Band gaps in a set of crystals of space group Pm that contain nitrogen

Below are the band gaps of 11 crystals of space group Pm that contain nitrogen. They were calculated with PBE. The program was CP2K. The structures used here were not relaxed with the same method. Their relaxation had been done with PBEsol. Unlike the other columns, the mean atomic mass does not come from the calculations. It is read off the formula.

| crystal | mean atomic mass (u) | band gap (eV) |
|---|---|---|
| GaIn2N3 | 57 | 0.000 |
| Nb3Al3N8 | 34 | 0.965 |
| Si3C3N8 | 17 | 2.320 |
| Al5In3N8 | 37 | 1.703 |
| Ta3Al3N8 | 53 | 1.486 |
| AlIn2PN2 | 53 | 0.000 |
| V3Al3N8 | 25 | 0.484 |
| Ta3CrCN3 | 81 | 0.000 |
| AlIn2SbN2 | 68 | 0.000 |
| CrW2Mo5N8 | 63 | 0.000 |
| Hf3Si3N8 | 52 | 2.256 |

The table shows a tendency. The band gap mostly falls as the mean atomic mass grows. Compare Hf3Si3N8 with V3Al3N8. The mean atomic mass is higher for Hf3Si3N8 (52 u against 25 u). The band gap is larger for Hf3Si3N8 (2.256 eV against 0.484 eV). This runs against the tendency. AlIn2PN2 has a mean atomic mass of 53 u, close to the 52 u of Hf3Si3N8. Its band gap of 0.000 eV is clearly apart from the 2.256 eV of Hf3Si3N8.